Here are the volume per atom and density of 10 crystals that contain hafnium, as obtained from MACE-MPA-0 calculations with MACE 0.3.16. The calculations do not produce the mean atomic mass. It is taken from the formula.

```json
[
  {"crystal": "HfTiGeO6 (Imm2)", "volume per atom (Å³)": 9.83, "density (g/cm³)": 7.4, "mean atomic mass (u)": 44},
  {"crystal": "Zr2HfNbO8 (P2/m)", "volume per atom (Å³)": 11.06, "density (g/cm³)": 7.3, "mean atomic mass (u)": 48},
  {"crystal": "ZrHf2W3N6 (P3)", "volume per atom (Å³)": 11.55, "density (g/cm³)": 13.0, "mean atomic mass (u)": 90},
  {"crystal": "HfTi3O8 (C222)", "volume per atom (Å³)": 12.40, "density (g/cm³)": 5.0, "mean atomic mass (u)": 38},
  {"crystal": "Hf3CoRu2B3 (Amm2)", "volume per atom (Å³)": 12.69, "density (g/cm³)": 12.1, "mean atomic mass (u)": 92},
  {"crystal": "LiLaHfTiO6 (F-43m)", "volume per atom (Å³)": 12.72, "density (g/cm³)": 6.1, "mean atomic mass (u)": 47},
  {"crystal": "ZrHfNbPb3O9 (P3m1)", "volume per atom (Å³)": 14.79, "density (g/cm³)": 8.4, "mean atomic mass (u)": 75},
  {"crystal": "HfSi6Ge3C4 (R3m)", "volume per atom (Å³)": 14.84, "density (g/cm³)": 4.9, "mean atomic mass (u)": 44},
  {"crystal": "Hf4CuAu (C2/m)", "volume per atom (Å³)": 19.63, "density (g/cm³)": 13.7, "mean atomic mass (u)": 162},
  {"crystal": "LuYZr2Hf4 (Pmm2)", "volume per atom (Å³)": 24.39, "density (g/cm³)": 9.9, "mean atomic mass (u)": 145}
]
```

There is a tendency for the density to be higher where the mean atomic mass is higher. LuYZr2Hf4 and ZrHf2W3N6 go against this: the mean atomic mass of LuYZr2Hf4 is higher (145 u against 90 u), yet its density is lower (9.9 g/cm³ against 13.0 g/cm³). The volume per atom explains why LuYZr2Hf4 ends up less dense than ZrHf2W3N6 despite its heavier atoms: 24.39 Å³ versus 11.55 Å³. With density equal to mean atomic mass over volume per atom, the larger volume decides the comparison. Split the table into the 5 crystals that contain oxygen and the others: the mean density is 6.8 g/cm³ for the first group and 10.7 g/cm³ for the second. The density ranges from 4.9 g/cm³ for HfSi6Ge3C4 up to 13.7 g/cm³ for Hf4CuAu.